# Calculated band gaps for crystals of space group P-3m1

For 8 crystals of space group P-3m1, the band gaps were calculated at the rVV10 level using VASP 6.6.1. The results are collected in the following table. The geometries used here come from an earlier relaxation with r2SCAN. The mean atomic mass column is derived from the formula of each crystal, not calculated.

| crystal | band gap (eV) | mean atomic mass (u) |
|---|---|---|
| BaGa3Sn2 | 0.00 | 97 |
| Zr2HfS6 | 0.00 | 61 |
| Ba3MgNb2O9 | 2.89 | 51 |
| LaLuAl2O6 | 3.20 | 46 |
| Ba2SrV3O9 | 0.00 | 44 |
| LaYAl2O6 | 3.40 | 38 |
| LaScAl2O6 | 3.52 | 33 |
| K3NaSe2O8 | 3.79 | 30 |

Split the table into the 3 crystals that contain aluminium and the rest. The mean band gap is 3.37 eV for the first group and 1.34 eV for the second. As a rule, though not without exception, a crystal with a higher mean atomic mass has a smaller band gap. Compare Ba3MgNb2O9 and Ba2SrV3O9: the mean atomic mass is 51 u for Ba3MgNb2O9 and 44 u for Ba2SrV3O9, so Ba3MgNb2O9 has the higher mean atomic mass. Its band gap, however, is larger: 2.89 eV against 0.00 eV.